Listed below are the density, effective hole mass and volume per atom of 8 crystals that contain aluminium. The values were calculated with CP2K at the PBE level.

```
crystal      structure  density (g/cm³)  hole mass (mₑ)  volume per atom (Å³)
Al5AsP3N            Cm             2.79           0.402                  18.9
GaAl3As4          P3m1             3.93           0.189                  23.8
Al2Ga4As3P3         P1             4.02           0.172                  22.4
Al2GaN3           P3m1             4.15           0.699                  11.1
Sc3Al2N5          R-3m             4.18           0.447                  10.3
AlGa4As5         I-4m2             4.72           0.064                  24.0
InAlN2          Pmn2_1             5.35           0.409                  13.2
LuAlO3        P6_3/mmc             7.16           1.184                  11.6
```

Crystals with a larger volume per atom tend to show a smaller effective hole mass. One counterexample is found in LuAlO3, whose volume per atom is larger than that of Sc3Al2N5 (11.6 Å³ against 10.3 Å³) while its effective hole mass is larger (1.184 mₑ against 0.447 mₑ).

The largest effective hole mass is found for LuAlO3 (1.184 mₑ), the smallest for AlGa4As5 (0.064 mₑ). The mean effective hole mass is 0.207 mₑ for the 4 members that contain arsenic and 0.685 mₑ for the remainder of the set.